Band gap on the k-point mesh, maximum atomic spin moment and volume per atom for a set of crystals of space group P-1

We calculated the band gap on the k-point mesh, maximum atomic spin moment and volume per atom of 10 crystals of space group P-1 with PBE+U. The calculations used VASP. The table gives the results. Zero stands for any gap under 0.1 eV.

| crystal | gap on the k-point mesh (eV) | max. spin moment of an atom (μB) | volume per atom (Å³) |
|---|---|---|---|
| KCoAgO2 | 0.0 | 2.9 | 18.43 |
| Mn3CoAg3O8 | 0.0 | 3.9 | 13.25 |
| NiBiO3 | 0.7 | 1.8 | 12.26 |
| Mn5Cu2Si4O14 | 1.5 | 4.6 | 12.34 |
| Ca2VCuF10 | 1.5 | 1.0 | 16.01 |
| Li3Fe4SnO8 | 1.6 | 4.2 | 10.11 |
| BaCr2P4O14 | 3.1 | 2.9 | 13.78 |
| GdTeO3F | 3.4 | 6.8 | 18.45 |
| NaGdSi2O6 | 4.3 | 6.8 | 14.86 |
| Gd2B4O9 | 5.3 | 6.8 | 9.74 |

The volume per atom does not follow the band gap on the k-point mesh in any clear way here. The volume per atom is largest for GdTeO3F, at 18.45 Å³, and smallest for Gd2B4O9, at 9.74 Å³.